# Table of mean nearest-neighbour distance and lattice parameter b for crystals of space group Cmce that contain germanium

The values of mean nearest-neighbour distance and lattice parameter b in this table are calculated, not measured. They come from r2SCAN runs in VASP for 6 crystals of space group Cmce that contain germanium. The column of mean atomic mass comes from the formula, not from the calculations.

```
crystal  mean nearest-neighbour distance (Å)   b (Å)  mean atomic mass (u)
GeO                                     1.93  4.8024                    44
PtGe2                                   2.58  6.0152                   113
CoGe2                                   2.45  5.5995                    68
PdGe2                                   2.58  5.9985                    84
RuGe2                                   2.53  5.7240                    82
NiGe2                                   2.48  5.7359                    68
```

Sorting by mean atomic mass roughly sorts by mean nearest-neighbour distance in the same direction. The match is not exact.